# Calculated minimum direct gap and effective electron mass of crystals that contain zinc

This table gives calculated values of the minimum direct gap and effective electron mass for 10 crystals that contain zinc, with every calculation done in Quantum ESPRESSO at the PBEsol level.

| crystal | minimum direct gap (eV) | electron mass (mₑ) |
|---|---|---|
| Zn2Cd2Te2SeS (P3m1) | 0.588 | 0.088 |
| ZnCdSeS (Pmm2) | 0.886 | 0.100 |
| Mg3Zn2HgO6 (C2) | 0.929 | 0.208 |
| Zn5TeSeS3 (Imm2) | 1.111 | 0.127 |
| Mg6ZnS7 (R-3m) | 2.218 | 0.403 |
| Zn2SiO4 (Pbam) | 2.341 | 0.279 |
| Mg2ZnO3 (Immm) | 3.558 | 0.297 |
| ZnSiO3 (R32) | 3.633 | 0.321 |
| Mg4ZnO5 (I4/mmm) | 3.640 | 0.346 |
| Mg4ZnO5 (I4/m) | 3.878 | 0.327 |

The two ends of the range of effective electron mass are Mg6ZnS7, with the largest effective electron mass of 0.403 mₑ, and Zn2Cd2Te2SeS, with the smallest effective electron mass of 0.088 mₑ. Crystals with a larger minimum direct gap tend to have a larger effective electron mass as well, although this is a general tendency and not a strict rule. ZnSiO3 does not follow this trend, however: its minimum direct gap is larger than that of Mg6ZnS7 (3.633 eV against 2.218 eV), yet its effective electron mass, 0.321 mₑ, is smaller than the 0.403 mₑ of Mg6ZnS7. Taking only the 3 crystals that contain selenium, the mean effective electron mass is 0.105 mₑ, while for the remaining crystals it is 0.312 mₑ.